The following densities of states near the Fermi level of 8 crystals that contain cobalt come from calculations I ran in FLEUR MaX-R8.1 with PBEsol. Before these calculations, I relaxed all structures with r2SCAN. I did not calculate the mean atomic mass. It follows from the chemical formula.

```
crystal	structure	DOS within 0.2 eV of the Fermi level (states/eV per atom)	mean atomic mass (u)
CrCo2Ge	Heusler	0.625	60.62
Co3PtSi4	R3	0.440	60.53
TiNbCo6	P4/mmm	1.143	61.80
Co2RuSi6	P-3m1	0.342	43.05
NbCo2Ru	P4/mmm	1.049	77.96
InCo2	P6_3/mmc	2.012	77.56
CoNi2PtSi4	Pm	0.281	60.47
TiAl2CoNi2	Amm2	0.630	46.36
```

As a rule, a higher mean atomic mass goes with a higher density of states near the Fermi level in this table, with some exceptions. The tendency does not hold for Co3PtSi4 and TiAl2CoNi2. Although Co3PtSi4 has the higher mean atomic mass, 60.53 u compared with 46.36 u, its density of states near the Fermi level of 0.440 states/eV per atom is lower than the 0.630 states/eV per atom of TiAl2CoNi2. Of all entries, InCo2 shows the highest density of states near the Fermi level (2.012 states/eV per atom) and CoNi2PtSi4 the lowest (0.281 states/eV per atom). Although the mean atomic mass of NbCo2Ru (77.96 u) is close to that of InCo2 (77.56 u), their values of density of states near the Fermi level, 1.049 states/eV per atom and 2.012 states/eV per atom, are well separated.